Calculated lattice parameter c and volume per atom of crystals of the NiAs type

Listed below are 10 crystals of the NiAs type with their lattice parameter c and volume per atom, all calculated with r2SCAN using VASP 6.6.1.

<table>
<tr><th>crystal</th><th>c (Å)</th><th>volume per atom (Å³)</th></tr>
<tr><td>NiSn</td><td>5.05</td><td>17.031</td></tr>
<tr><td>TiBi</td><td>6.22</td><td>23.867</td></tr>
<tr><td>PtAs</td><td>5.47</td><td>17.805</td></tr>
<tr><td>InAs</td><td>6.79</td><td>23.330</td></tr>
<tr><td>TiO</td><td>5.78</td><td>9.590</td></tr>
<tr><td>InS</td><td>7.04</td><td>22.504</td></tr>
<tr><td>InBi</td><td>7.46</td><td>30.996</td></tr>
<tr><td>PtGe</td><td>5.38</td><td>17.146</td></tr>
<tr><td>InSb</td><td>7.27</td><td>28.566</td></tr>
<tr><td>TiS</td><td>6.42</td><td>14.865</td></tr>
</table>

In general, the lattice parameter c is larger where the volume per atom is larger. An exception appears when PtAs is compared with TiS. With a volume per atom of 17.805 Å³ against 14.865 Å³, PtAs has the larger volume per atom, while its lattice parameter c (5.47 Å) is smaller than that of TiS (6.42 Å). The volume per atom grows steadily along InAs 23.330 Å³, InSb 28.566 Å³, InBi 30.996 Å³, where one element moves down its group. InBi has the largest volume per atom in the set, 30.996 Å³, while TiO has the smallest volume per atom, 9.590 Å³. The mean volume per atom is 26.349 Å³ for the 4 crystals that contain indium and 16.717 Å³ for the others.